### Crystals that contain silicon: volume per atom and density

Calculations with GPAW 26.7.0 at the PBEsol level furnish the volume per atom and density of the 12 crystals that contain silicon collected in the following table. Unlike the other columns, the mean atomic mass is fixed by the formula alone and was not calculated.

| crystal | structure | volume per atom (Å³) | density (g/cm³) | mean atomic mass (u) |
|---|---|---|---|---|
| Ni3Pd2IrSi3 | Amm2 | 12.3 | 9.954 | 73.93 |
| NiPtSi2 | Pmc2_1 | 13.4 | 9.612 | 77.49 |
| Ti2NiPtSi2 | P2_1/m | 13.7 | 8.182 | 67.61 |
| CeNi2Si2 | I4/mmm | 15.1 | 6.917 | 62.74 |
| TaNbSi2Ge2 | Cm | 15.2 | 8.650 | 79.21 |
| Hf3Rh3Si2Ge | P-6 | 15.7 | 11.455 | 108.11 |
| MgSi2 | R-3m | 19.0 | 2.344 | 26.82 |
| YAgSi | P-62m | 19.3 | 6.460 | 74.95 |
| ZrSi5Ge6 | Cm | 20.8 | 4.434 | 55.62 |
| Si7Pb | Cm | 22.0 | 3.812 | 50.47 |
| Si5Sn3 | Cm | 24.9 | 4.135 | 62.07 |
| SiGePb | Cm | 26.9 | 6.334 | 102.64 |

There is a general tendency for the mean atomic mass to be higher in those crystals whose density is higher. Compare Ni3Pd2IrSi3 with SiGePb: the density is higher for Ni3Pd2IrSi3 (9.954 g/cm³, against 6.334 g/cm³), whereas the mean atomic mass is lower (73.93 u, against 102.64 u).

The lower density of SiGePb comes about despite its heavier atoms, because they take up more space, 26.9 Å³ per atom compared with 12.3 Å³ for Ni3Pd2IrSi3. The tendency is also broken by Ti2NiPtSi2 and YAgSi. Of the two, Ti2NiPtSi2 has the higher density, 8.182 g/cm³ as against 6.460 g/cm³, while its mean atomic mass (67.61 u) is nonetheless lower than that of YAgSi (74.95 u). With a volume per atom of 19.3 Å³, against 13.7 Å³ for Ti2NiPtSi2, YAgSi is the less dense crystal, and this difference accounts for the result despite the heavier atoms of YAgSi.